Calculated values of density, volume per atom and longitudinal speed of sound follow for 11 crystals that contain tungsten. Method: MACE-MPA-0. Program: MACE.

```
crystal	structure	density (g/cm³)	volume per atom (Å³)	longitudinal speed of sound (km/s)
Ta6WB7	C2/m	13.326	11.973	6.8
HfVWC2	R3m	12.066	12.036	5.7
W3Mo5N8	P-6m2	11.957	9.924	7.9
WMo2N3	P-6m2	11.623	9.948	7.9
PtWMoSi3	Amm2	10.824	14.296	5.6
WMo7N8	P3m1	10.103	9.939	7.9
WB4	Immm	8.725	8.643	7.7
ZrWBi2O8	C2	8.136	13.965	4.3
NbWSi4	Cmmm	7.751	13.892	7.8
TiAl2W	Cmmm	7.584	15.636	5.7
TaAl6W	C2/m	7.402	14.770	6.4
```

As a rule, though with exceptions, a crystal with a larger volume per atom here has a lower longitudinal speed of sound. One exception: WMo2N3 has a larger volume per atom than WB4, 9.948 Å³ against 8.643 Å³, but a higher longitudinal speed of sound, 7.9 km/s against 7.7 km/s. Mean longitudinal speed of sound: 7.9 km/s for the 3 crystals that contain nitrogen, 6.2 km/s for the rest.